Crystals that contain hafnium: shear modulus, maximum zone-centre phonon frequency without LO shift, mean nearest-neighbour distance and bulk modulus

The shear modulus, maximum zone-centre phonon frequency without LO shift, mean nearest-neighbour distance and bulk modulus shown for these 8 crystals that contain hafnium come from MACE-MPA-0 calculations run in MACE.

| crystal | structure | shear modulus (GPa) | max. phonon at Γ, no LO shift (cm⁻¹) | mean nearest-neighbour distance (Å) | bulk modulus (GPa) |
|---|---|---|---|---|---|
| Zr2HfMoS8 | C2/m | 19.63 | 317.90 | 2.50 | 35.60 |
| YHfFe2Co2 | Imm2 | 43.17 | 261.76 | 2.60 | 125.09 |
| Hf4WSi5 | R-3m | 45.77 | 325.16 | 2.62 | 117.96 |
| HfWC | Pnma | 74.55 | 553.73 | 2.17 | 220.56 |
| Zr3Hf3N4O6 | Cm | 75.89 | 677.98 | 2.09 | 176.43 |
| Hf4ZnPbC2 | P-6m2 | 75.94 | 439.01 | 2.46 | 128.85 |
| HfMn4Al8 | I4/mmm | 77.73 | 366.50 | 2.57 | 111.94 |
| ScHfTaO6 | P4_2nm | 97.13 | 797.16 | 2.03 | 201.21 |

ScHfTaO6 has the highest maximum zone-centre phonon frequency without LO shift in the table (797.16 cm⁻¹). The lowest belongs to YHfFe2Co2 (261.76 cm⁻¹). In most cases, a crystal with a larger mean nearest-neighbour distance has a lower maximum zone-centre phonon frequency without LO shift. Hf4WSi5 has a larger mean nearest-neighbour distance than Zr2HfMoS8 (2.62 Å against 2.50 Å). Its maximum zone-centre phonon frequency without LO shift, at 325.16 cm⁻¹, is nevertheless higher than the 317.90 cm⁻¹ of Zr2HfMoS8.

Whether each of these crystals can be made is not settled by such calculations. Some of them exist only on paper.